Reading a table of hafnium vacancies: maximum atomic spin moment, outward shift of the neighbours, maximum gap near the Fermi level and maximum shift of a host atom

The maximum atomic spin moment, outward shift of the neighbours, maximum gap near the Fermi level and maximum shift of a host atom of 10 hafnium vacancies appear in the table that follows. They come from calculations with r2SCAN, carried out in VASP 6.6.1.

```
crystal    crystal structure                                      defect  max. spin moment of an atom (μB)  mean outward shift of neighbours (Å)  max. gap near the Fermi level (eV)  max. shift of a host atom (Å)
HfSiO4              I4_1/amd                Hf vacancy, cell of 35 atoms                              0.45                                  0.13                                4.31                           0.17
Hf2GeSnO8               Pmmm  Hf vacancy (site 2 of 3), cell of 23 atoms                              0.53                                  0.13                                2.14                           0.19
HfSiC2                   R3m                Hf vacancy, cell of 27 atoms                              0.40                                  0.01                                0.42                           0.21
HfO2                I4_1/amd                Hf vacancy, cell of 29 atoms                              0.62                                  0.19                                3.71                           0.27
ZrHfO4                 P-4m2                Hf vacancy, cell of 23 atoms                              0.68                                  0.03                                2.43                           0.28
ZrHf3O8                P-42m  Hf vacancy (site 1 of 2), cell of 23 atoms                              0.68                                  0.03                                2.58                           0.28
ZrHf2TiO8              P-42m                Hf vacancy, cell of 23 atoms                              0.54                                  0.28                                2.81                           0.34
Hf2SiGeO8                I-4  Hf vacancy (site 1 of 2), cell of 23 atoms                              0.64                                  0.20                                3.36                           0.49
Mg2Hf3O8              P6_3mc                Hf vacancy, cell of 25 atoms                              0.62                                  0.24                                3.66                           0.87
HfTiO4                  P2_1                Hf vacancy, cell of 23 atoms                              0.71                                  0.30                                1.73                           1.03
```

Looking down the maximum atomic spin moment column, the values run from 0.40 μB for the Hf vacancy in HfSiC2 up to 0.71 μB for the Hf vacancy in HfTiO4. Crystals with a larger maximum atomic spin moment tend, on the whole, to have a larger maximum shift of a host atom as well. Compare the Hf vacancy in ZrHfO4 with the Hf vacancy in Mg2Hf3O8. The maximum atomic spin moment of the Hf vacancy in ZrHfO4 is larger (0.68 μB against 0.62 μB), while its maximum shift of a host atom is smaller (0.28 Å against 0.87 Å). The 3 crystals that contain silicon have a mean maximum atomic spin moment of 0.50 μB, while the others average 0.63 μB.